The table below lists the electron affinity, minimum direct gap and surface energy of 10 films with (010) faces, calculated with PBE in VASP.

\begin{tabular}{lrrrrr}
\hline
crystal & crystal structure & film & electron affinity (eV) & minimum direct gap (eV) & surface energy (J/m²) \\
\hline
BaSnS2(010) & P2\_1/c & 12.5 Å & 2.06 & 1.87 & 0.19 \\
Sc4AlInN6(010) & Pmmn & 9.4 Å & 2.31 & 1.17 & 2.36 \\
YScAlInN4(010) & Cm & 3.5 Å & 2.51 & 1.56 & 1.05 \\
BaSeS(010) & Cc & 4.9 Å & 3.58 & 1.71 & 0.36 \\
BiSeI(010) & Pnma & 8.4 Å & 3.82 & 1.97 & 0.18 \\
ZrHfO4(010) & Pc & 5.1 Å & 3.83 & 3.44 & 1.47 \\
Zn3CdHg2Se6(010) & Cm & 6.3 Å & 4.40 & 1.26 & 0.20 \\
HfTiS4(010) & Pc & 17.9 Å & 5.43 & 0.49 & 0.34 \\
TiSnO4(010) & Cmmm & 10.1 Å & 5.61 & 1.49 & 0.73 \\
SnSiO4(010) & Cmmm & 16.3 Å & 5.79 & 1.42 & 1.09 \\
\hline
\end{tabular}

There is no evident relation in this table between the minimum direct gap of a crystal and its surface energy. Averaged over the 3 crystals that contain selenium, the surface energy is 0.25 J/m². For the others, the mean is 1.03 J/m². The surface energy ranges from 0.18 J/m² for BiSeI(010) to 2.36 J/m² for Sc4AlInN6(010).